Calculations with PBEsol+DMFT, carried out in w2dynamics 1.1.5 on the bands of Quantum ESPRESSO 7.5, provide the maximum lasting d-shell moment, Sommerfeld coefficient, quasiparticle mass enhancement and maximum instantaneous d-shell moment of the 13 crystals of two elements listed in the table below. The crystal structures used in these calculations had previously been relaxed with PBEsol. The DMFT results are for the paramagnetic state at 600 K.

```
crystal,max. lasting moment of a d shell (μB),Sommerfeld coefficient γ (mJ/(K²·mol of atoms)),mass enhancement,max. instantaneous moment of a d shell (μB)
FeGe2 (I4/mcm),0.8,8.672,2.3,1.826
AgPd3 (Cmmm),0.1,3.267,1.2,0.687
CoRh (Amm2),0.8,9.955,1.9,1.683
AlFe (CsCl type),0.6,5.569,1.7,1.725
CoCu (Amm2),1.1,20.976,2.8,1.659
MnIr3 (Cu3Au type),1.7,6.120,2.4,2.598
NiPt (P4/mmm),0.3,7.138,1.6,1.064
VFe3 (Cu3Au type),0.6,8.159,1.9,1.885
RuSn (P6/mmm),0.4,5.809,1.4,1.500
CoNi2 (P-3m1),1.0,17.732,2.3,1.662
Mn3N (P-6m2),0.3,2.311,1.5,2.116
Al2Co5 (R-3m),1.4,21.707,3.3,1.788
Al3Fe2 (I4/mmm),0.3,3.620,1.5,1.625
```

The quasiparticle mass enhancement and the Sommerfeld coefficient tend to increase together: crystals with a larger quasiparticle mass enhancement mostly show a larger Sommerfeld coefficient. Compared with CoRh, MnIr3 has the larger quasiparticle mass enhancement (2.4 against 1.9) and nevertheless the smaller Sommerfeld coefficient (6.120 mJ/(K²·mol of atoms) against 9.955 mJ/(K²·mol of atoms)), contrary to the tendency.